Using VASP 6.6.1 and PBE, I worked out the volume per atom, density and formation energy of 11 crystals of space group Immm that contain ruthenium. The results are gathered in the table. Unlike the other values, the mean atomic mass comes straight from the chemical formula.

| crystal | volume per atom (Å³) | mean atomic mass (u) | density (g/cm³) | formation energy (eV/atom) |
|---|---|---|---|---|
| PtRu2 | 14.36 | 132.41 | 15.306 | 0.01 |
| Al6NiRh2Ru3 | 13.26 | 60.80 | 7.616 | -0.85 |
| Al8Ni2Cu4IrRu | 13.10 | 55.04 | 6.975 | -0.49 |
| Ru2MoSi6 | 13.44 | 51.84 | 6.407 | -0.35 |
| TiRu3O8 | 10.74 | 39.92 | 6.174 | -1.51 |
| RuP2 | 15.03 | 54.34 | 6.002 | -0.23 |
| TiRu2GeO8 | 10.65 | 37.55 | 5.858 | -1.59 |
| NiRu2Si6 | 14.38 | 47.70 | 5.509 | -0.36 |
| Ni2Ru3Si10 | 14.41 | 46.76 | 5.388 | -0.33 |
| Co2RuSi6 | 13.58 | 43.05 | 5.263 | -0.39 |
| ZrTi2RuO8 | 11.33 | 34.67 | 5.082 | -2.57 |

The volume per atom and the formation energy largely move in step: the larger the one, the higher the other, as a rule. The tendency does not hold for Ni2Ru3Si10 compared with PtRu2. Although the volume per atom of Ni2Ru3Si10 is larger (14.41 Å³ against 14.36 Å³), its formation energy, -0.33 eV/atom, is lower than the 0.01 eV/atom of PtRu2. Averaging the formation energy gives -1.89 eV/atom for the 3 crystals that contain oxygen and -0.37 eV/atom for all the others. If I sort the table by formation energy, PtRu2 comes out on top at 0.01 eV/atom and ZrTi2RuO8 at the bottom at -2.57 eV/atom.